# Table of minimum direct gap and volume per atom for crystals that contain phosphorus

Here are calculated minimum direct gap and volume per atom for 10 crystals that contain phosphorus. The calculations were done with PBE in VASP 6.6.1. I took the mean atomic mass straight from the formula, not from the calculations.

| crystal | structure | mean atomic mass (u) | minimum direct gap (eV) | volume per atom (Å³) |
|---|---|---|---|---|
| LiPN2 | I-42d | 16.5 | 4.661 | 9.47 |
| CuP2 | P2_1/c | 41.8 | 0.869 | 16.31 |
| Y2Si3P4O3 | P-42_1m | 36.2 | 1.626 | 18.44 |
| CaZn2P2 | P-3m1 | 46.6 | 0.988 | 19.36 |
| ScGa2BP4 | Pm | 39.9 | 0.906 | 19.57 |
| AlGa3P4 | P3m1 | 45.0 | 1.411 | 20.85 |
| AlGa2P3 | Cm | 43.2 | 1.460 | 20.87 |
| Al2GaInP4 | P-42m | 45.3 | 1.561 | 22.13 |
| Al2In2SbAs2P | C2 | 73.3 | 0.549 | 27.05 |
| BaLa3P3S | P-6m2 | 84.9 | 1.170 | 33.58 |

Of all entries, BaLa3P3S has the largest volume per atom, at 33.58 Å³, and LiPN2 has the smallest, at 9.47 Å³. Crystals with a larger volume per atom mostly have a higher mean atomic mass as well, though not in every case. One case against the trend: for AlGa2P3 the volume per atom is 20.87 Å³ and the mean atomic mass is 43.2 u, for CaZn2P2 the volume per atom is 19.36 Å³ and the mean atomic mass is 46.6 u. The larger volume per atom here comes with the lower mean atomic mass.

PBE tends to give slightly large volumes. The densities are therefore usually slightly too low.